**Results for crystals that contain silicon: minimum direct gaps**

The minimum direct gaps reported here for 14 crystals that contain silicon are calculated values. They were obtained with VASP, using G0W0@PBEsol. The geometries were not relaxed in these calculations but had been optimized earlier with PBEsol. Unlike the other columns, the mean atomic mass is not obtained from the calculations but from the formula of each crystal.

```
crystal         mean atomic mass (u)  minimum direct gap (eV)
Si3Ge (P-4m2)                  39.22                     1.10
SiGe2 (Imm2)                   57.78                     1.49
Si2Ge (P-3m1)                  42.93                     1.70
Si3C5 (P-43m)                  18.04                     2.21
GeSiC2 (P-4m2)                 31.18                     2.61
Si3GeC4 (P3m1)                 25.62                     4.20
Hf3SiO8 (Cmmm)                 57.63                     4.53
ZnSiO3 (R-3c)                  28.29                     4.91
HfSi3O8 (Cmmm)                 32.56                     5.60
SiGeN2O (P2_1)                 28.95                     5.83
Si3GeO8 (Cmmm)                 23.74                     6.47
Si3GeO8 (Pmmm)                 23.74                     6.67
SiO2 (P3_221)                  20.03                     9.18
LiSiBO4 (I-4)                  15.69                    10.02
```

The largest minimum direct gap in the table is found for LiSiBO4, at 10.02 eV, and the smallest for Si3Ge, at 1.10 eV. In general, a higher mean atomic mass is accompanied by a smaller minimum direct gap.

An exception to this trend is SiGeN2O: its mean atomic mass is higher than that of Si3C5 (28.95 u vs 18.04 u), yet its minimum direct gap is larger (5.83 eV vs 2.21 eV). When the crystals are divided according to whether they contain oxygen, the mean minimum direct gap is 6.65 eV for the 8 that do and 2.22 eV for those that do not.